## Table of computed volume per atom, bulk modulus and Grüneisen parameter for crystals that contain tin

Calculations with PBEsol in VASP provided the volume per atom, bulk modulus and Grüneisen parameter of the 12 crystals that contain tin collected in the following table.

| crystal | structure | volume per atom (Å³) | bulk modulus (GPa) | Grüneisen parameter at 300 K |
|---|---|---|---|---|
| GeSnO4 | I4_1/a | 10.39 | 190.3 | 1.2 |
| LuRu2Sn | Heusler | 16.86 | 175.7 | 1.8 |
| ScAuSn | half-Heusler | 22.05 | 101.9 | 1.7 |
| SiSnC2 | P-4m2 | 12.88 | 174.6 | 0.8 |
| SnPb3 | Cu3Au type | 29.19 | 49.5 | 2.4 |
| Si3Sn | Fmm2 | 24.54 | 69.3 | 0.4 |
| CdSnF6 | R-3 | 15.34 | 15.1 | 0.5 |
| NiSn | P6/mmm | 16.82 | 127.2 | 1.9 |
| Nb6SnSb | Pm-3 | 18.05 | 183.1 | 1.7 |
| TiNiSn | half-Heusler | 16.84 | 137.8 | 1.6 |
| PtSn2 | fluorite | 22.44 | 108.0 | 2.0 |
| Si5Sn | P3m1 | 22.18 | 79.1 | 0.4 |

In the present set, the volume per atom offers no clear indication of the Grüneisen parameter. For ScAuSn the volume per atom is 22.05 Å³ and for Si5Sn it is 22.18 Å³, almost the same value, while the Grüneisen parameter amounts to 1.7 for the former and 0.4 for the latter. Taken as a group, the 3 crystals that contain silicon reach a mean Grüneisen parameter of 0.5. The mean for the rest of the table is 1.6.